**Density of states near the Fermi level and defect formation energy for a set of barium vacancies in crystals that contain barium**

In this example we computed the density of states near the Fermi level and defect formation energy of 12 barium vacancies in crystals that contain barium. Every calculation used r2SCAN and was run in VASP 6.6.1.

| crystal | crystal structure | defect | DOS within 0.4 eV of the Fermi level (states/eV per atom) | defect formation energy (eV) |
|---|---|---|---|---|
| BaHg | CsCl type | Ba vacancy, cell of 31 atoms | 0.8 | 0.7 |
| RbKBa6 | P-6m2 | Ba vacancy (site 2 of 2), cell of 23 atoms | 1.6 | 0.8 |
| Ba3N | P6_3/mcm | Ba vacancy, cell of 23 atoms | 0.7 | 0.9 |
| BaSr3 | Fm-3m | Ba vacancy, cell of 31 atoms | 1.4 | 0.9 |
| Ba2Sr7 | P-3m1 | Ba vacancy, cell of 35 atoms | 1.4 | 0.9 |
| Ba3Ca | P6_3/mmc | Ba vacancy, cell of 23 atoms | 1.7 | 1.1 |
| BaAl2 | cubic Laves | Ba vacancy, cell of 23 atoms | 0.5 | 1.4 |
| BaNiRuAs2 | I-4m2 | Ba vacancy, cell of 24 atoms | 0.7 | 2.3 |
| BaAu2 | P6/mmm | Ba vacancy, cell of 35 atoms | 0.3 | 3.5 |
| Ba3Zn2Au2P4 | P-3m1 | Ba vacancy (next to 6 Au and 6 P), cell of 32 atoms | 0.1 | 3.5 |
| BaPtSi3 | I4mm | Ba vacancy, cell of 24 atoms | 0.3 | 3.6 |
| Ba2CuHgO4 | P4/mmm | Ba vacancy, cell of 31 atoms | 0.2 | 7.4 |

The density of states near the Fermi level was highest for the Ba vacancy in Ba3Ca at 1.7 states/eV per atom and lowest for the Ba vacancy in Ba3Zn2Au2P4 at 0.1 states/eV per atom. When we sorted the crystals by defect formation energy, the density of states near the Fermi level mostly went the other way: where the defect formation energy was higher, the density of states near the Fermi level was usually lower. The trend breaks for the Ba vacancy in Ba3Ca and the Ba vacancy in BaHg. Although the defect formation energy of the Ba vacancy in Ba3Ca is higher (1.1 eV, compared with 0.7 eV for the Ba vacancy in BaHg), the density of states near the Fermi level of the Ba vacancy in Ba3Ca is higher (1.7 states/eV per atom, compared with 0.8 states/eV per atom).